Density and formation energy across a set of crystals of four elements

The table below lists the density and formation energy of 11 crystals of four elements, which I calculated with PBE+D3(BJ) in GPAW.

| crystal | density (g/cm³) | formation energy (eV/atom) |
|---|---|---|
| AsPN2Cl4 (Cm) | 2.40 | -0.35 |
| Re4Te3Se2S3 (P3m1) | 9.70 | -0.09 |
| ZrHf3Te4Se4 (Cm) | 7.57 | -1.08 |
| W2Mo2TeSe7 (Pm) | 8.44 | -0.55 |
| BiSbTe2Se (P2/m) | 7.23 | -0.24 |
| HfTiSe2S2 (P3m1) | 5.86 | -1.37 |
| MoSnTeS3 (P3m1) | 5.72 | -0.47 |
| NaGaSeS (P3m1) | 3.33 | -0.27 |
| Na2PH2Cl (Pm) | 1.95 | -0.65 |
| TaMoTe2Se2 (P-6m2) | 8.56 | -0.44 |
| W2Mo2Te5S3 (Pm) | 8.19 | -0.45 |

Re4Te3Se2S3 had the highest formation energy in the table (-0.09 eV/atom), and HfTiSe2S2 had the lowest formation energy (-1.37 eV/atom). Across these crystals, knowing the formation energy told little about the density.